Here we collect work function, mean nearest-neighbour distance and surface energy of 11 films that contain molybdenum, each value calculated with PBEsol using VASP 6.6.1.

```
crystal         crystal structure    film  work function (eV)  mean nearest-neighbour distance (Å)  surface energy (J/m²)
Pt2Mo(001)                   Immm  16.5 Å               5.521                               2.6962                   2.68
Ta2Co9Mo(0001)               R-3m  12.3 Å               5.021                               2.4468                   3.12
Ru3Mo(0001)              P6_3/mmc   6.5 Å               4.955                               2.5882                   2.85
Ta2WMo(010)                  Immm   6.9 Å               4.875                               2.7232                   3.00
MoGe2(100)                   Pnma   6.3 Å               4.805                               2.5675                   1.99
TiMo(110)               CsCl type   6.6 Å               4.708                               2.6637                   2.33
Ta2W2Mo(010)                 Fmm2   4.6 Å               4.707                               2.6218                   3.07
TlMo3Se3(0001)             P6_3/m  11.2 Å               4.560                               2.6662                   1.02
NbMoAs2(11-20)              P-6m2   6.3 Å               4.231                               2.4401                   1.21
WMoO5(010)                   Amm2   7.5 Å               4.216                               1.8643                   0.88
TiRuMo2N2(100)               Imm2   6.3 Å               4.127                               2.0474                   2.02
```

We see a general tendency for a higher surface energy to go with a larger work function. Compare Ta2W2Mo(010) with Pt2Mo(001): the surface energy of Ta2W2Mo(010) is higher (3.07 J/m² against 2.68 J/m²), and still its work function is smaller, at 4.707 eV against 5.521 eV.